**Elastic constant C44 and transverse speed of sound of crystals of four elements: calculated values**

Listed below are 8 crystals of four elements with their elastic constant C44 and transverse speed of sound. These are calculated values, obtained with MACE-MPA-0 in MACE.

| crystal | C44 (GPa) | transverse speed of sound (km/s) |
|---|---|---|
| Mg3Zn2CdO6 (P3m1) | 32.51 | 3.60 |
| Ba3HfPb2O9 (P4/mmm) | 57.70 | 2.86 |
| Ba2YTaO6 (P4/mmm) | 54.55 | 3.23 |
| Al2Ga3Sb2As3 (R3m) | 24.00 | 2.36 |
| Ba2SrHf3O9 (P4/mmm) | 87.39 | 3.51 |
| CaMgHf2P4 (P4/mmm) | 43.71 | 3.16 |
| GeSnPbC (P3m1) | 6.22 | 1.32 |
| GdTlTeSe (R3m) | 18.59 | 1.59 |

There is a general tendency for the transverse speed of sound to be higher where the elastic constant C44 is higher. An exception can be seen in Ba3HfPb2O9, whose elastic constant C44 (57.70 GPa) is higher than that of Mg3Zn2CdO6 (32.51 GPa), while its transverse speed of sound (2.86 km/s) is lower than that of Mg3Zn2CdO6 (3.60 km/s).